This table covers 10 crystals of space group P-6. Their electron–phonon coupling constant and Young's modulus were calculated with PBEsol using the unnamed plane-wave code.

| crystal | electron–phonon coupling λ | Young's modulus (GPa) |
|---|---|---|
| Ta2NbN3 | 0.12 | 473.14 |
| TaNbN2 | 0.13 | 470.27 |
| Ta2VN3 | 0.14 | 449.57 |
| TaNbVN3 | 0.19 | 439.80 |
| TiTaVN3 | 0.27 | 418.40 |
| Ta2WN3 | 0.67 | 373.57 |
| Ta2MoN3 | 0.68 | 367.49 |
| TaWMoP3 | 0.23 | 356.25 |
| TaMoC2 | 0.81 | 343.09 |
| TaMoN2 | 0.74 | 334.80 |

In this set the Young's modulus is highest for Ta2NbN3 (473.14 GPa) and lowest for TaMoN2 (334.80 GPa). Crystals with a larger electron–phonon coupling constant tend to have a lower Young's modulus.

Against the trend, Ta2WN3 combines a larger electron–phonon coupling constant than TaWMoP3 (0.67 versus 0.23) with a higher Young's modulus (373.57 GPa versus 356.25 GPa). The 4 crystals that contain molybdenum have a mean Young's modulus of 350.41 GPa. The others average 437.46 GPa.